### Crystals that contain hafnium: volume per atom and density

This table covers 15 crystals that contain hafnium. The columns give volume per atom and density, calculated with LDA in VASP 6.6.1. Unlike the other values, the mean atomic mass is fixed by the formula. The calculations say nothing about whether each crystal can be made. Some of them exist only on paper.

| crystal | structure | volume per atom (Å³) | mean atomic mass (u) | density (g/cm³) |
|---|---|---|---|---|
| HfTiVN3 | P3m1 | 9.53 | 53 | 9.275 |
| Zr2HfWO8 | P-4m2 | 10.33 | 56 | 9.015 |
| Hf3TiO8 | I-42m | 10.39 | 59 | 9.470 |
| ZrHf2GeO8 | Amm2 | 10.46 | 54 | 8.586 |
| ZrHfO4 | C2/c | 10.68 | 56 | 8.651 |
| Zr2Hf2TiN5 | I4mm | 11.00 | 66 | 9.925 |
| Hf4TiWSi2O16 | P-4m2 | 11.27 | 52 | 7.721 |
| SrHf2ZnO6 | P4/mmm | 13.13 | 61 | 7.662 |
| HfRh3 | Cu3Au type | 14.41 | 122 | 14.031 |
| HfAl3 | Cu3Au type | 16.29 | 65 | 6.609 |
| ZrHfV2W2 | Pmma | 16.52 | 123 | 12.383 |
| HfSi2 | fluorite | 19.36 | 78 | 6.709 |
| ZrHfSe4 | P2/m | 23.37 | 98 | 6.935 |
| HfHg2Se4 | I-4 | 26.87 | 128 | 7.906 |
| HfTe2 | CdI2 type | 27.66 | 145 | 8.679 |

HfTe2 has the largest volume per atom in the table, 27.66 Å³. The smallest volume per atom belongs to HfTiVN3, with 9.53 Å³. Where the mean atomic mass is higher, the volume per atom is mostly larger too. Hf3TiO8 and Hf4TiWSi2O16 break the trend. The mean atomic mass is higher for Hf3TiO8 (59 u) than for Hf4TiWSi2O16 (52 u). The volume per atom is smaller for Hf3TiO8 (10.39 Å³) than for Hf4TiWSi2O16 (11.27 Å³). Of the crystals in the table, 6 contain oxygen. Mean volume per atom of this group: 11.04 Å³. Mean volume per atom of the others: 18.33 Å³.